# Table of Debye temperature, estimated Vickers hardness and minimum optical phonon frequency for a set of crystals that contain boron

Listed below are the Debye temperature, estimated Vickers hardness and minimum optical phonon frequency of 16 crystals that contain boron. All values are calculated, with PET-OMAD-S as the method and UPET 0.3.1 as the program.

| crystal | elastic Debye temperature (K) | estimated Vickers hardness (GPa) | min. optical phonon at Γ (cm⁻¹) |
|---|---|---|---|
| B3PN2 (I-4m2) | 1393 | 35.3 | 358.1 |
| GaB2N3 (Imm2) | 1129 | 33.8 | 283.5 |
| GaB2PN2 (P3m1) | 790 | 16.8 | 164.7 |
| AlB3P4 (P3m1) | 759 | 12.8 | 97.9 |
| B5SbAsP3 (R3m) | 684 | 15.8 | 82.2 |
| InB4P5 (Cm) | 680 | 14.0 | 80.3 |
| Al6GaBP8 (P-42m) | 534 | 7.5 | 96.5 |
| GaB4As5 (Cm) | 528 | 12.8 | 84.4 |
| Ga2BP3 (Cc) | 514 | 9.6 | 94.5 |
| Ga2BP3 (I-4m2) | 505 | 9.2 | 95.5 |
| Ga7BP8 (Pm) | 446 | 8.0 | 78.2 |
| Al3BAs4 (R3m) | 387 | 6.1 | 53.5 |
| Ga2BAs3 (P3m1) | 362 | 7.0 | 54.1 |
| In2B2SbAs2P (C2) | 349 | 7.1 | 74.9 |
| Al3InBAs5 (R3m) | 333 | 5.2 | 35.0 |
| AlIn4BP6 (P3m1) | 307 | 4.3 | 35.7 |

Crystals with a higher Debye temperature tend to have a higher estimated Vickers hardness as well, although the relation is not strict. One departure from the trend concerns Al6GaBP8 and Ga2BP3 (Cc). With a Debye temperature of 534 K, Al6GaBP8 lies above Ga2BP3 (Cc) at 514 K, but its estimated Vickers hardness, 7.5 GPa, is lower than that of Ga2BP3 (Cc), 9.6 GPa.

A similar departure is observed when Al3BAs4 is compared with In2B2SbAs2P. The Debye temperature is higher for Al3BAs4 (387 K) than for In2B2SbAs2P (349 K), whereas the estimated Vickers hardness of Al3BAs4 (6.1 GPa) is lower than that of In2B2SbAs2P (7.1 GPa). Taking separately the 3 crystals that contain nitrogen, one obtains a mean Debye temperature of 1104 K. The other crystals give a mean of 491 K. The values of Debye temperature are bounded by those of B3PN2 and AlIn4BP6, at 1393 K and 307 K respectively.